# Tellurium-doped crystals: distance to the site's neighbours, change in volume per atom and substitution energy

The distance to the site's neighbours, change in volume per atom and substitution energy below were calculated for 16 tellurium-doped crystals with LDA, using CP2K 2026.2.

| crystal | crystal structure | defect | mean distance to neighbours (Å) | change in volume (%) | substitution energy (eV) |
|---|---|---|---|---|---|
| Sb2AsS2 | C2/m | Te-doped, cell of 30 atoms | 2.814 | 0.990 | 0.15 |
| HgS | zinc blende | Te-doped, cell of 32 atoms | 2.751 | 1.963 | 0.42 |
| Bi4Se3 | R-3m | Te-doped, cell of 28 atoms | 3.031 | 1.313 | 0.22 |
| SnS2 | Fd-3m | Te-doped, cell of 48 atoms | 2.833 | 1.416 | 0.88 |
| GaS | R-3m | Te-doped, cell of 52 atoms | 2.584 | 1.981 | 1.18 |
| BiSeI | Pnma | Te-doped, cell of 24 atoms | 3.104 | -0.684 | 1.96 |
| In3AgP2Se2 | P-4m2 | Te-doped, cell of 32 atoms | 2.838 | 2.852 | 0.59 |
| Ti2Se3S | P3m1 | Te-doped, cell of 24 atoms | 2.722 | 2.076 | 0.70 |
| MoSeS | P-6m2 | Te-doped, cell of 24 atoms | 2.697 | 3.494 | 1.34 |
| GaIn3Se2S2 | P3m1 | Te-doped, cell of 32 atoms | 2.753 | 1.712 | 0.64 |
| Bi2Se | P-3m1 | Te-doped, cell of 36 atoms | 3.197 | 1.034 | 0.28 |
| VInP2I2 | P-6m2 | Te-doped, cell of 24 atoms | 2.862 | 0.212 | 1.07 |
| ZnCdSeS | R3m | Te-doped, cell of 28 atoms | 2.631 | 1.614 | 0.49 |
| SbSBr | Pnma | Te-doped, cell of 24 atoms | 2.982 | 0.586 | 2.17 |
| Al2SbAs | P-4m2 | Te-doped, cell of 32 atoms | 2.727 | 1.421 | 0.94 |
| CdP2 | Pna2_1 | Te-doped, cell of 24 atoms | 2.587 | 3.365 | 1.39 |

A larger change in volume per atom tends to go with a smaller distance to the site's neighbours. Compare Te-doped In3AgP2Se2 with Te-doped ZnCdSeS. With 2.852 %, Te-doped In3AgP2Se2 has the larger change in volume per atom (against 1.614 %), yet its distance to the site's neighbours of 2.838 Å is larger than the 2.631 Å of Te-doped ZnCdSeS. Averaged over the 3 crystals that contain bismuth, the change in volume per atom is 0.554 %. Over the remaining crystals it is 1.822 %. Defect energies are for neutral defects, with atoms exchanged with the pure elements.